## Minimum optical phonon frequency and Young's modulus of crystals of two elements

For 13 crystals of two elements we calculated the minimum optical phonon frequency and Young's modulus with SevenNet-l3i5, using SevenNet, and the results are collected in the following table.

| crystal | structure | min. optical phonon at Γ (cm⁻¹) | Young's modulus (GPa) |
|---|---|---|---|
| Ni2Ir3 | C2/m | 87.00 | 254.70 |
| CuIr | R-3m | 79.88 | 203.54 |
| CrNi3 | P-6m2 | 93.07 | 198.66 |
| VPd3 | Cu3Au type | 59.37 | 176.62 |
| Ni2Pd | CdI2 type | 83.70 | 171.54 |
| Ni3Pd | P6_3/mmc | 76.22 | 135.86 |
| YB6 | Pm-3m | 49.40 | 132.72 |
| Ta3S4 | P6_3/m | 44.41 | 125.01 |
| Si3Sn | P-4m2 | 128.06 | 84.43 |
| Ta2Br | C2/m | 41.78 | 58.06 |
| Ca3Ag2 | P4/mbm | 57.84 | 32.93 |
| Al5In | C2/m | 40.22 | 19.50 |
| Ge3Sb4 | P31c | 19.39 | 17.49 |

Crystals with a higher Young's modulus mostly have a higher minimum optical phonon frequency as well. The tendency does not hold everywhere. Compare VPd3 and Si3Sn: the Young's modulus is 176.62 GPa for VPd3 and 84.43 GPa for Si3Sn, while the minimum optical phonon frequency is 59.37 cm⁻¹ for VPd3 and 128.06 cm⁻¹ for Si3Sn, so the minimum optical phonon frequency of VPd3 is lower. The highest minimum optical phonon frequency belongs to Si3Sn (128.06 cm⁻¹). The lowest minimum optical phonon frequency belongs to Ge3Sb4 (19.39 cm⁻¹). If we split the table, the 4 crystals that contain nickel come to a mean minimum optical phonon frequency of 85.00 cm⁻¹, compared with 57.82 cm⁻¹ for the others.